## Calculated effective electron mass and minimum direct gap of crystals that contain copper

This table covers 16 crystals that contain copper. Their effective electron mass and minimum direct gap were obtained from calculations with LDA in CP2K.

| crystal | electron mass (mₑ) | minimum direct gap (eV) |
|---|---|---|
| CuAsF4 (R-3m) | 1.06 | 0.80 |
| CuSbF4 (R-3m) | 0.94 | 0.76 |
| CuBiF4 (R-3m) | 0.91 | 0.73 |
| ScAlCu2O4 (P-3m1) | 0.61 | 2.15 |
| AlInCu2O4 (P-3m1) | 0.53 | 1.39 |
| AlInCu2O4 (R-3m) | 0.53 | 1.38 |
| YInCu2O4 (C2/m) | 0.52 | 1.21 |
| ScGaCu2O4 (P-3m1) | 0.47 | 1.71 |
| GaCuO2 (R-3m) | 0.47 | 1.78 |
| GaCuO2 (P6_3/mmc) | 0.47 | 1.78 |
| GaInCu2O4 (R-3m) | 0.46 | 1.07 |
| GaInCu2O4 (C2/m) | 0.45 | 0.67 |
| CuBiSCl2 (Cmcm) | 0.38 | 0.49 |
| YGaCu2S4 (I-4) | 0.27 | 1.40 |
| MgCu2SiSe2S2 (Fmm2) | 0.17 | 1.15 |
| Ga2CuPS2 (I-4m2) | 0.10 | 0.37 |

In these crystals, the minimum direct gap and the effective electron mass do not appear to be related in any clear way.